For 21 crystals with the zinc-blende structure, we report the lattice parameter a and Fermi velocity as obtained from calculations with r2SCAN, run in GPAW.

```
crystal,a (Å),mean Fermi velocity (×10⁵ m/s)
YTe,6.84,5.047
SnSb,6.81,4.629
AsTe,6.57,7.085
RbO,6.30,0.608
TaSn,6.28,3.281
InS,6.23,4.723
TiSb,6.23,2.375
GaSe,6.10,4.160
PdTe,5.98,7.601
RhTe,5.86,6.733
NbGe,5.82,3.315
NiSb,5.65,7.195
GaSi,5.64,7.856
RhGe,5.45,8.921
WP,5.39,3.758
PtS,5.37,6.289
PdO,4.85,3.057
NbC,4.82,5.937
TaC,4.81,7.553
WC,4.67,4.476
MoC,4.67,3.797
```

The 4 crystals that contain carbon have a mean lattice parameter a of 4.74 Å, compared with 5.96 Å for the rest. No clear trend connects the Fermi velocity with the lattice parameter a here.